## The Young's modulus and density of crystals that contain aluminium

The values in the table are the Young's modulus and density of 11 crystals that contain aluminium, each calculated with PET-OMat-S in UPET 0.3.1.

| crystal | Young's modulus (GPa) | density (g/cm³) |
|---|---|---|
| Nb3Al (Pm-3n) | 83.0 | 7.167 |
| Al6Co (Immm) | 93.2 | 3.507 |
| AlCoAg2 (P3m1) | 95.3 | 8.153 |
| Al3InAs2P2 (Pm) | 98.0 | 3.608 |
| AlAuC2N4 (C2/m) | 117.6 | 5.146 |
| TiTaAl2 (I4/mmm) | 181.8 | 7.154 |
| VMn2AlO6 (R3) | 189.3 | 4.590 |
| MnCr3AlGa (P4mm) | 242.3 | 6.889 |
| HfTi3Al2C2 (P3m1) | 244.7 | 5.644 |
| YSc2Al3N6 (Cm) | 254.6 | 4.467 |
| YAl10InN12 (P-1) | 371.9 | 4.713 |

In this table, the density and the Young's modulus showed no clear relation to each other.